## A table of distance to the site's neighbours and change in volume per atom for point defects in crystals that contain silicon

Here we compare 13 point defects in crystals that contain silicon by their distance to the site's neighbours and change in volume per atom. Every value comes from a PET-MAD-S 1.6 calculation in UPET.

```
crystal       crystal structure                                                                 defect  mean distance to neighbours (Å)  change in volume (%)
Si6GeC                       Pm                                             As-doped, cell of 32 atoms                            2.076                -0.021
WSiC2                      P3m1                                                                  25% P                            2.236                12.880
HfSiC2                   Cmc2_1  Bi-doped, +1.5% biaxial strain in the (10-10) plane, cell of 32 atoms                            2.256                 2.069
Si3Sn5                    P-43m                                              B-doped, cell of 32 atoms                            2.336                -2.589
CaSiGe                      R3m                                             Zn-doped, cell of 36 atoms                            2.482                 0.847
Si3Sn                        R3                                             Ga-doped, cell of 24 atoms                            2.491                -1.645
Pd2Si                     P-62m                                                               16.7% Ga                            2.539                 1.067
SiGe5Sn2                   P3m1                                                               12.5% In                            2.571                -0.147
CaSi2                      R-3m                     6.25% Sb, −1.2% biaxial strain in the (0001) plane                            2.583                 0.988
Mg2Zn2SiGeS8               C2/m                                             In-doped, cell of 28 atoms                            2.587                 2.173
Ta2Si                    I4/mcm                                                                 25% As                            2.637                 0.673
SiGe6Sn5                   P31m                                             As-doped, cell of 36 atoms                            2.671                 0.370
TaV2MoSi4                  Pmm2                                                                 25% Zr                            2.832                 5.320
```

The changes in volume per atom scatter without a clear trend when we order the crystals by distance to the site's neighbours.